Listed below are 18 crystals that contain niobium with their static permittivity, refractive index and Debye temperature, as computed with PBEsol in the unnamed code.

```json
[
  {"crystal": "NbGaF6 (R-3)", "static relative permittivity": 12.52, "long-wavelength refractive index": 1.5, "elastic Debye temperature (K)": 75.12},
  {"crystal": "Cs3NbO8 (I-42m)", "static relative permittivity": 9.98, "long-wavelength refractive index": 1.7, "elastic Debye temperature (K)": 199.40},
  {"crystal": "Ba2Nb2O7 (C2/m)", "static relative permittivity": 8.49, "long-wavelength refractive index": 1.8, "elastic Debye temperature (K)": 233.83},
  {"crystal": "Rb2KTa2NbO9 (P3m1)", "static relative permittivity": 72.07, "long-wavelength refractive index": 2.3, "elastic Debye temperature (K)": 347.31},
  {"crystal": "NbTlO4 (P2/c)", "static relative permittivity": 26.74, "long-wavelength refractive index": 2.6, "elastic Debye temperature (K)": 349.59},
  {"crystal": "Rb2KNb3O9 (P3m1)", "static relative permittivity": 31.03, "long-wavelength refractive index": 2.3, "elastic Debye temperature (K)": 371.22},
  {"crystal": "Ca2Nb2O7 (C2/m)", "static relative permittivity": 11.36, "long-wavelength refractive index": 1.9, "elastic Debye temperature (K)": 383.39},
  {"crystal": "RbK2Nb3O9 (P3m1)", "static relative permittivity": 37.10, "long-wavelength refractive index": 2.3, "elastic Debye temperature (K)": 409.03},
  {"crystal": "Mg2Nb2O7 (C2/m)", "static relative permittivity": 18.58, "long-wavelength refractive index": 1.9, "elastic Debye temperature (K)": 411.50},
  {"crystal": "Lu3NbO7 (Pnma)", "static relative permittivity": 25.72, "long-wavelength refractive index": 2.2, "elastic Debye temperature (K)": 430.43},
  {"crystal": "TaNbGa2O8 (Cm)", "static relative permittivity": 14.88, "long-wavelength refractive index": 2.1, "elastic Debye temperature (K)": 473.39},
  {"crystal": "Y2TaNbO8 (C2)", "static relative permittivity": 19.98, "long-wavelength refractive index": 2.2, "elastic Debye temperature (K)": 480.31},
  {"crystal": "Sc2NbSbO8 (Cm)", "static relative permittivity": 20.94, "long-wavelength refractive index": 2.1, "elastic Debye temperature (K)": 480.44},
  {"crystal": "YNbO4 (C2/c)", "static relative permittivity": 20.61, "long-wavelength refractive index": 2.2, "elastic Debye temperature (K)": 502.53},
  {"crystal": "Y3NbO7 (Pnma)", "static relative permittivity": 25.33, "long-wavelength refractive index": 2.2, "elastic Debye temperature (K)": 527.60},
  {"crystal": "Li2TaNbO6 (R3)", "static relative permittivity": 40.84, "long-wavelength refractive index": 2.3, "elastic Debye temperature (K)": 536.38},
  {"crystal": "ScNbO4 (P2/c)", "static relative permittivity": 26.65, "long-wavelength refractive index": 2.3, "elastic Debye temperature (K)": 542.60},
  {"crystal": "NbAlO4 (Pbcn)", "static relative permittivity": 67.75, "long-wavelength refractive index": 2.4, "elastic Debye temperature (K)": 737.34}
]
```

The highest and lowest values of the static permittivity are those of Rb2KTa2NbO9 (72.07) and Ba2Nb2O7 (8.49). In general, the static permittivity is higher where the refractive index is higher. NbTlO4 departs from this tendency: its refractive index is higher than that of Rb2KTa2NbO9 (2.6 against 2.3), yet its static permittivity is lower (26.74 against 72.07).